For 9 point defects in crystals that contain rubidium, the table reports the distance to the site's neighbours, maximum atomic spin moment and change in volume per atom as calculated with r2SCAN in VASP 6.6.1.

```
crystal      crystal structure                      defect  mean distance to neighbours (Å)  max. spin moment of an atom (μB)  change in volume (%)
RbNa2BO3                  Pmmn  Ge-doped, cell of 28 atoms                             1.77                              0.24                  6.05
RbKAl2Ge2O8                 P3                     12.5% H                             1.96                              0.30                  6.01
RbMgBO3               P6_3/mmc  Si-doped, cell of 36 atoms                             1.64                              0.24                  3.73
Rb2SnCl6                 Fm-3m  Bi-doped, cell of 36 atoms                             2.60                              0.14                  1.50
Rb2TiCu2S4            P4_2/mcm                     6.25% P                             2.29                              0.21                  0.31
Cs3RbBr4                 Im-3m  Se-doped, cell of 32 atoms                             3.73                              0.49                  0.27
RbSO2F                  P2_1/m                     12.5% H                             1.37                              0.37                 -0.41
RbBr                 rock salt                     12.5% S                             3.44                              0.52                 -0.60
Rb2ZnNiCl6               P-3m1  Ba-doped, cell of 30 atoms                             3.46                              1.40                 -1.97
```

In most pairs of crystals, the one with the larger maximum atomic spin moment has the smaller change in volume per atom. Against the trend, the change in volume per atom of RbKAl2Ge2O8 with 12.5% H is larger than that of Rb2TiCu2S4 with 6.25% P, 6.01 % against 0.31 %, although its maximum atomic spin moment is larger, 0.30 μB against 0.21 μB. No crystal here exceeds Ba-doped Rb2ZnNiCl6 in maximum atomic spin moment (1.40 μB), and none falls below Bi-doped Rb2SnCl6 (0.14 μB).